## Minimum direct gaps in a set of crystals of space group R32

What follows is a table of minimum direct gaps for 7 crystals of space group R32, computed with RPBE in GPAW. For the structures themselves, a prior relaxation with PBE was used. The column for mean atomic mass doesn't depend on the calculations at all, only on the formula.

```
crystal	mean atomic mass (u)	minimum direct gap (eV)
SrAl2SnO6	35.6	0.763
ZrAl2PbO6	44.8	2.803
BaZrAl2O6	37.9	3.105
SrHfAl2O6	41.6	3.764
YScAl2O6	28.4	4.033
LaYAl2O6	37.8	4.641
LuYAl2O6	41.4	5.327
```

No clear trend links mean atomic mass to minimum direct gap in this set. The largest minimum direct gap in the table belongs to LuYAl2O6 at 5.327 eV, and the smallest to SrAl2SnO6 at 0.763 eV.